## Crystals of space group R3m, calculated formation energy and Fermi velocity

The table lists the formation energy and Fermi velocity of 9 crystals of space group R3m, calculated with r2SCAN in VASP.

| crystal | formation energy (eV/atom) | mean Fermi velocity (×10⁵ m/s) |
|---|---|---|
| AuSbTeSe | -0.047 | 8.9 |
| AuBiTeSe | -0.104 | 7.0 |
| HfNbC | -0.669 | 4.1 |
| InBSb2 | 0.361 | 4.4 |
| TaWSiC | -0.100 | 4.3 |
| WMoC | -0.044 | 6.1 |
| TiWCN | -0.797 | 6.5 |
| MgCuSe2 | -0.734 | 3.5 |
| TaAlSiC | -0.216 | 6.8 |

The highest formation energy in the table belongs to InBSb2, at 0.361 eV/atom. The lowest formation energy belongs to TiWCN, at -0.797 eV/atom. The Fermi velocity and the formation energy show no clear relation in this table.